We ran Stillinger-Weber calculations in LAMMPS for 12 crystals that contain sulfur. The table shows the resulting elastic constant C33, mean nearest-neighbour distance and transverse speed of sound.

```
crystal,structure,C33 (GPa),mean nearest-neighbour distance (Å),transverse speed of sound (km/s)
Hg4TeSeS2,P3m1,88.13,2.5815,1.50
Cd2Hg6Te6SeS,R3m,72.84,2.6757,1.51
Zn3Hg3Te5S,P3m1,81.35,2.6340,1.52
Hg5Se2S3,I-4m2,82.52,2.5674,1.66
Hg6SeS5,P3m1,102.63,2.5423,1.72
Zn3Hg3TeSe2S3,P31m,111.33,2.4459,2.05
Cd4Hg2Se3S3,P3m1,104.29,2.5559,2.21
ZnS,P6_3mc,111.37,2.3402,2.33
Cd8TeSe4S3,P3m1,104.16,2.5792,2.44
Zn3HgSeS3,R3m,135.78,2.3968,2.45
Zn6Te3SeS2,P31m,121.92,2.4528,2.62
ZnCd2S3,I-4m2,106.13,2.4417,2.75
```

The largest mean nearest-neighbour distance is found for Cd2Hg6Te6SeS (2.6757 Å), the smallest mean nearest-neighbour distance for ZnS (2.3402 Å). A larger mean nearest-neighbour distance tends to go with a lower elastic constant C33. Zn6Te3SeS2 is an exception. Its mean nearest-neighbour distance is larger than that of ZnCd2S3 (2.4528 Å against 2.4417 Å), but its elastic constant C33 is higher (121.92 GPa against 106.13 GPa).